# Calculated change in volume per atom and maximum atomic spin moment of point defects in crystals that contain iron

For 10 point defects in crystals that contain iron, we calculated the change in volume per atom and maximum atomic spin moment with r2SCAN, using VASP, and gathered the results in the table.

```json
[
  {"crystal": "BiFeO3", "crystal structure": "R3c", "defect": "Pb-doped, cell of 30 atoms", "change in volume (%)": 5.66, "max. spin moment of an atom (μB)": 3.968},
  {"crystal": "Fe3O4", "crystal structure": "Fd-3m", "defect": "Cu-doped, cell of 28 atoms", "change in volume (%)": 0.65, "max. spin moment of an atom (μB)": 3.922},
  {"crystal": "FeCO3", "crystal structure": "R-3c", "defect": "12.5% B", "change in volume (%)": -0.22, "max. spin moment of an atom (μB)": 3.796},
  {"crystal": "MnFeNi2", "crystal structure": "P4/mmm", "defect": "25% Cu", "change in volume (%)": 0.70, "max. spin moment of an atom (μB)": 3.701},
  {"crystal": "MnFeCo3Ni3", "crystal structure": "P4mm", "defect": "8.33% Pd", "change in volume (%)": 1.53, "max. spin moment of an atom (μB)": 3.523},
  {"crystal": "Fe3Ni5Pt4", "crystal structure": "Pmmm", "defect": "25% Zn", "change in volume (%)": -1.64, "max. spin moment of an atom (μB)": 3.377},
  {"crystal": "Fe9Co7", "crystal structure": "Pm-3m", "defect": "11.1% Mn", "change in volume (%)": 0.78, "max. spin moment of an atom (μB)": 3.153},
  {"crystal": "FeNi3", "crystal structure": "I4/mmm", "defect": "20% Cu", "change in volume (%)": -0.20, "max. spin moment of an atom (μB)": 3.083},
  {"crystal": "Fe", "crystal structure": "fcc", "defect": "12.5% Co", "change in volume (%)": -1.61, "max. spin moment of an atom (μB)": 2.855},
  {"crystal": "CaMgFeH6", "crystal structure": "F-43m", "defect": "Al-doped, cell of 36 atoms", "change in volume (%)": 3.80, "max. spin moment of an atom (μB)": 0.258}
]
```

Knowing the maximum atomic spin moment of a crystal here tells you little about its change in volume per atom. Although the maximum atomic spin moment of Pb-doped BiFeO3 (3.968 μB) is close to that of Cu-doped Fe3O4 (3.922 μB), the two differ clearly in change in volume per atom: 5.66 % for Pb-doped BiFeO3, 0.65 % for Cu-doped Fe3O4. Of all the crystals here, Pb-doped BiFeO3 has the largest change in volume per atom (5.66 %) and Fe3Ni5Pt4 with 25% Zn the smallest (−1.64 %).